# Point defects in crystals that contain manganese: substitution energy and distance to the site's neighbours

All entries are calculated values: the substitution energy and distance to the site's neighbours of 18 point defects in crystals that contain manganese, computed with MACE-MPA-0 using MACE.

| crystal | crystal structure | defect | substitution energy (eV) | mean distance to neighbours (Å) |
|---|---|---|---|---|
| MnCd2S3 | P3m1 | Cl-doped, cell of 24 atoms | −0.2 | 2.733 |
| Mn2AlB2 | Cmmm | Br-doped, cell of 25 atoms | 8.0 | 2.242 |
| MnPTe3 | – | Ge-doped, sheet, cell of 30 atoms | −0.6 | 2.527 |
| MnCoB4 | Pmm2 | Ru-doped, cell of 24 atoms | 0.0 | 2.167 |
| MnAlGe | P4/nmm | In-doped, cell of 24 atoms | 1.1 | 2.772 |
| MnBi2Se4 | C2/m | Pb-doped, cell of 28 atoms | −0.4 | 3.204 |
| Mn2Al | I4/mmm | Co-doped, cell of 27 atoms | 0.0 | 2.439 |
| MnCoSb | half-Heusler | Ag-doped, cell of 24 atoms | 1.1 | 2.747 |
| Mn2As | P4/nmm | Bi-doped, cell of 24 atoms | 2.1 | 2.764 |
| Mn4Al11 | P-1 | Cr-doped, cell of 30 atoms | 0.5 | 2.630 |
| MnCN2 | R-3m | P-doped, cell of 32 atoms | 2.0 | 1.655 |
| MnFe2Si | Heusler | Co-doped, cell of 32 atoms | −0.3 | 2.423 |
| Mn3Ga | Fm-3m | Ti-doped, cell of 32 atoms | −1.1 | 2.593 |
| MnCuAs | Pnma | Pt-doped, cell of 24 atoms | −0.7 | 2.811 |
| MnZn | CsCl type | Ga-doped, cell of 32 atoms | −0.4 | 2.604 |
| Mn3Al10 | P6_3/mmc | Si-doped, cell of 26 atoms | 0.3 | 2.784 |
| MnB2 | P6/mmm | Co-doped, cell of 24 atoms | 0.9 | 2.218 |
| MnZnS2 | Cm | Mg-doped, cell of 32 atoms | −1.3 | 2.459 |

Within this set, the substitution energy gives no useful indication of the distance to the site's neighbours. The highest substitution energy in the table belongs to Br-doped Mn2AlB2 (8.0 eV), the lowest substitution energy to Mg-doped MnZnS2 (−1.3 eV).

The pure elements serve as the reference for the exchanged atoms, and all defects are neutral.